**Table of point defects in crystals that contain tin with distance to the site's neighbours and change in volume per atom**

For 16 point defects in crystals that contain tin I ran LDA calculations in VASP 6.6.1. The table gives the resulting distance to the site's neighbours and change in volume per atom.

| crystal | crystal structure | defect | mean distance to neighbours (Å) | change in volume (%) |
|---|---|---|---|---|
| Si3Ge4Sn | Cm | 16.7% B | 2.1388 | -5.3 |
| Au5Sn | R32 | Zn-doped, cell of 24 atoms | 2.8428 | -1.7 |
| ZnCdSn2O6 | R3 | Al-doped, cell of 40 atoms | 2.0093 | -1.7 |
| YSn3 | Cu3Au type | 25% Hf | 3.1887 | -1.7 |
| SnS2 | P6_3mc | 25% Hf | 2.5230 | -0.6 |
| Si5SnC6 | P3m1 | N-doped, cell of 48 atoms | 1.9380 | -0.3 |
| Ge3Sn | P-6m2 | 25% In | 2.6473 | -0.3 |
| Ge5Sn3 | P3m1 | 16.7% In | 2.6563 | -0.3 |
| Si5Sn | C2/m | 16.7% In | 2.5247 | -0.2 |
| Si3Sn | P-4m2 | 25% In | 2.5288 | -0.2 |
| Ta3Sn | Pm-3n | 25% In | 2.9339 | 0.1 |
| Sn2SeS3 | R-3m | 25% Sb | 2.6196 | 0.1 |
| HfPtSn2S8 | P3m1 | Se-doped, cell of 36 atoms | 2.6590 | 0.6 |
| Si2GeSn | P-4m2 | 25% Pb, +2.4% biaxial strain in the (001) plane | 2.6054 | 0.8 |
| Hf2SnC | P6_3/mmc | B-doped, cell of 32 atoms | 2.2835 | 0.9 |
| CuSn | NiAs type | 25% Au | 2.7516 | 5.6 |

Of all entries, YSn3 with 25% Hf has the largest distance to the site's neighbours (3.1887 Å) and N-doped Si5SnC6 the smallest (1.9380 Å). Sorting by change in volume per atom gives no clear order in the distance to the site's neighbours. Averaged over the 5 crystals that contain silicon, the distance to the site's neighbours is 2.3471 Å. For the others it is 2.6468 Å.